Below are 8 crystals of space group P3m1. The columns give their formation energies. These values come from PBEsol calculations in Quantum ESPRESSO 7.5. Mean atomic mass is taken from the formula. It is not part of the computed results.

| crystal | formation energy (eV/atom) | mean atomic mass (u) |
|---|---|---|
| Cd2Hg2TeSe3 | -0.327 | 124 |
| CdCu3S4 | -0.266 | 54 |
| W3MoN4 | -0.252 | 88 |
| Mg3Se2S | -1.272 | 44 |
| ZnCd2HgS4 | -0.538 | 77 |
| Cd5HgSe2S4 | -0.526 | 87 |
| Zn6CdHgS8 | -0.694 | 60 |
| Si7Ge4SnC4 | 0.250 | 41 |

Of all crystals here, Si7Ge4SnC4 has the highest formation energy. Its value is 0.250 eV/atom. The lowest formation energy is that of Mg3Se2S, at -1.272 eV/atom. The formation energy does not follow the mean atomic mass in any clear way here. Among the crystals here, 5 contain sulfur. For these, the formation energy averages -0.659 eV/atom. For all others it averages -0.110 eV/atom.